Listed below are 8 crystals of space group P4/mmm together with their minimum optical phonon frequency, maximum zone-centre phonon frequency without LO shift and elastic constant C11. These values were obtained from calculations with EAM performed in LAMMPS 22 Jul 2025.

```
crystal   min. optical phonon at Γ (cm⁻¹)  max. phonon at Γ, no LO shift (cm⁻¹)  C11 (GPa)
Fe9CoPd2                              105                                   308        307
TaAl5CuW                               69                                   302        126
NiPt                                  167                                   245        301
Fe6NiCu                               106                                   303        277
NiAg                                  148                                   223        188
Ta2Al5Ag                               61                                   284        115
FeAg                                  155                                   222        212
TiAlCu2                                89                                   300        130
```

In most cases, a higher elastic constant C11 was accompanied by a higher minimum optical phonon frequency. A comparison of Fe9CoPd2 and FeAg gave a contrary result: Fe9CoPd2 had a higher elastic constant C11 (307 GPa, against 212 GPa for FeAg), but its minimum optical phonon frequency was lower (105 cm⁻¹, against 155 cm⁻¹).